The table lists the distance to the site's neighbours and maximum atomic spin moment of 13 indium-doped crystals, calculated with PBEsol in Quantum ESPRESSO 7.5.

```
crystal,crystal structure,defect,mean distance to neighbours (Å),max. spin moment of an atom (μB)
Sr2HfTiO6,I4/m,"In-doped, cell of 40 atoms",2.10,0.090
TiSnS4,I-4,"In-doped, cell of 30 atoms",2.46,0.101
Ge2SiN4,I-42d,"In-doped, cell of 28 atoms",2.07,0.101
Y2Si2O7,P2_1/m,"In-doped, cell of 44 atoms",2.02,0.106
Zn2SiO4,I-42d,"In-doped, cell of 28 atoms",2.03,0.121
SrF2,fluorite,"In-doped, cell of 24 atoms",2.46,0.288
WSnO5,C2,"In-doped, cell of 28 atoms",2.15,0.380
HfVO4,Cmmm,"In-doped, cell of 24 atoms",2.15,0.716
Sr2NiMoO6,I4/m,"In-doped, cell of 40 atoms",2.10,1.449
CrO2,P4_2/mnm,"In-doped, cell of 24 atoms",2.09,1.706
Mn2ZnS4,spinel,"In-doped, cell of 28 atoms",2.44,1.865
MnMoO4,P2/c,"In-doped, cell of 24 atoms",2.15,3.755
ZrMnF6,Fm-3m,"In-doped, cell of 32 atoms",2.10,3.995
```

In-doped ZrMnF6 has the largest maximum atomic spin moment in the table (3.995 μB), and In-doped Sr2HfTiO6 has the smallest maximum atomic spin moment (0.090 μB). In this set, knowing the distance to the site's neighbours gives no useful indication of the maximum atomic spin moment.